**Data brief on crystals of space group Pmm2: shear modulus, Drude plasma energy, maximum zone-centre phonon frequency without LO shift and Poisson's ratio**

Below are the shear modulus, Drude plasma energy, maximum zone-centre phonon frequency without LO shift and Poisson's ratio of 13 crystals of space group Pmm2, each calculated with PBEsol using the unnamed plane-wave code.

```
crystal  shear modulus (GPa)  Drude plasma energy (eV)  max. phonon at Γ, no LO shift (cm⁻¹)  Poisson's ratio
VWSiC                  101.1                     3.472                                   701            0.314
TaMoCN                 255.5                     2.195                                   684            0.215
TaWSiC                  97.4                     4.268                                   669            0.325
NbWSiC                  91.9                     4.336                                   659            0.330
TiWSiC                  75.8                     3.632                                   643            0.338
NbVCN                  179.2                     4.247                                   635            0.260
TaMoN2                 204.8                     4.799                                   621            0.264
Ta2SiC                  89.0                     3.928                                   609            0.314
HfNbN2                 182.6                     4.129                                   551            0.240
CuIrMo2                119.1                     5.160                                   254            0.317
PtRuW2                 167.4                     5.541                                   202            0.282
In2CuAg                 15.4                     7.248                                   175            0.406
In3Au                    5.8                     9.743                                   131            0.452
```

For Drude plasma energy, the range runs from 2.195 eV for TaMoCN up to 9.743 eV for In3Au. I see a tendency for a higher maximum zone-centre phonon frequency without LO shift to go with a lower Drude plasma energy. It is not without exceptions. NbWSiC and Ta2SiC do not fit the tendency. With 659 cm⁻¹ against 609 cm⁻¹, NbWSiC has the higher maximum zone-centre phonon frequency without LO shift, while its Drude plasma energy of 4.336 eV is higher than the 3.928 eV of Ta2SiC. I find another exception in TaWSiC and TiWSiC: TaWSiC has the higher maximum zone-centre phonon frequency without LO shift of the two (669 cm⁻¹ versus 643 cm⁻¹) and still shows a higher Drude plasma energy (4.268 eV versus 3.632 eV). Replacing one element by the next in its group does not move the Drude plasma energy in a single direction: VWSiC 3.472 eV, NbWSiC 4.336 eV, TaWSiC 4.268 eV.